**Band gaps of crystals of three elements from calculation**

We calculated the band gaps of 15 crystals of three elements with mBJ as implemented in VASP 6.6.1, and the table that follows reports the values obtained. All calculations start from crystal structures that had been relaxed beforehand with PBE. The mean atomic mass in the table is not a result of the calculations but follows directly from the chemical formula.

| crystal | band gap (eV) | mean atomic mass (u) |
|---|---|---|
| In2TeS (Ima2) | 0.44 | 97.3 |
| YNbO4 (Cmmm) | 3.08 | 41.0 |
| Ga3In2N5 (R3m) | 1.26 | 50.9 |
| ZrGeO4 (I-4m2) | 4.25 | 38.0 |
| YNbO4 (P-4m2) | 2.62 | 41.0 |
| Y3TaO7 (Cmmm) | 4.50 | 50.9 |
| HfSnS4 (Imma) | 1.11 | 70.9 |
| ZnSiO3 (Ibam) | 5.89 | 28.3 |
| Sr3Zr2O7 (I4/mmm) | 4.15 | 46.4 |
| GaInS3 (R3c) | 1.36 | 56.1 |
| ZnGeO3 (R-3) | 4.12 | 37.2 |
| AlGaS3 (R3c) | 2.40 | 38.6 |
| RbBiO2 (R-3m) | 1.79 | 81.6 |
| CdSnO2 (Pm) | 0.71 | 65.8 |
| AlBi3O6 (R3) | 3.32 | 75.0 |

The band gap of ZnSiO3, 5.89 eV, is the largest in the set, whereas that of In2TeS, 0.44 eV, is the smallest. The mean atomic mass and the band gap broadly move in opposite directions, so that crystals whose mean atomic mass is higher usually have a smaller band gap. An exception to the trend appears when Y3TaO7 is compared with AlGaS3. The mean atomic mass of Y3TaO7, 50.9 u, is higher than that of AlGaS3, 38.6 u, and still its band gap is larger, 4.50 eV against 2.40 eV. For the 3 crystals that contain indium, the mean band gap is 1.02 eV, and for all other crystals in the table it is 3.16 eV.